## Computed maximum atomic spin moments for crystals that contain manganese

The following table holds maximum atomic spin moments of 13 crystals that contain manganese, as computed with PBE in GPAW 26.7.0. Before these calculations, another method, PBEsol, relaxes the crystal structures. Mean atomic mass needs no calculation. The formula fixes it.

```
crystal             max. spin moment of an atom (μB)  mean atomic mass (u)
MnFeB2 (P2_1/m)                                1.637                    33
Mn3Fe3Sn2 (P4mm)                               2.191                    71
MnCoGe (P6_3/mmc)                              2.381                    62
MnCoNiPt (Pmmm)                                2.813                    92
Mn4S5O3 (Pm)                                   2.838                    36
Mn2PCl (Cm)                                    3.309                    44
Sr2Mn2ZnPb3 (I4mm)                             3.367                   122
MnCrTeS (P3m1)                                 3.423                    67
NaMnO2 (P-1)                                   3.428                    27
MnPt3 (Cu3Au type)                             3.619                   160
Mn2FePd3 (Pmmm)                                3.643                    81
KMnAgS2 (I-4m2)                                4.082                    53
Ti2MnSnO6 (R3)                                 4.290                    37
```

Comparing the maximum atomic spin moment with the mean atomic mass across the table reveals no clear pattern. The maximum atomic spin moment spans from 1.637 μB for MnFeB2 to 4.290 μB for Ti2MnSnO6.